Poisson's ratios in a set of crystals that contain oxygen

Here are 21 crystals that contain oxygen. The columns show Poisson's ratios. These are calculated values. The method is SevenNet-0, and the program is SevenNet 0.13.0. The mean atomic mass is not a calculated result. It follows from the formula.

| crystal | structure | Poisson's ratio | mean atomic mass (u) |
|---|---|---|---|
| NaMn2HO5 | Cm | 0.3375 | 24 |
| SrMgO4 | P2_1/c | 0.3613 | 29 |
| ZnAl4CdO8 | F-43m | 0.3349 | 30 |
| Mg2Sb2O7 | C2/m | 0.3237 | 37 |
| HfTi2VO8 | Cm | 0.3594 | 38 |
| ZrCoO3 | R3c | 0.3459 | 40 |
| MgZn2CdO4 | P3m1 | 0.3726 | 41 |
| Zr2HfSiO8 | C222 | 0.3789 | 43 |
| ZrHfTiGeO8 | P2 | 0.3947 | 43 |
| Ba2SrTi3O9 | P-3m1 | 0.2481 | 43 |
| Sr2ZrRuO6 | P4/mmm | 0.3099 | 46 |
| Zr2HfNbO8 | C222 | 0.4260 | 48 |
| YInO3 | R32 | 0.3298 | 50 |
| NdCuO3 | cubic perovskite | 0.3105 | 51 |
| Sr4IrRuO8 | C2/m | 0.3462 | 55 |
| PbSbAsO6 | P312 | 0.3092 | 56 |
| Ba4ZrSn3O12 | Im-3m | 0.2541 | 59 |
| Hf3VO8 | Cm | 0.3627 | 60 |
| Cs2YTa2O8 | P4/mmm | 0.3400 | 65 |
| Ba2ZrPbO6 | P4/mmm | 0.2566 | 67 |
| Cd5S4O | I-4m2 | 0.3801 | 71 |

The mean atomic mass and the Poisson's ratio show no clear relation in this table. 3 of the crystals contain barium. Their mean Poisson's ratio is 0.2529. For the others it is 0.3513.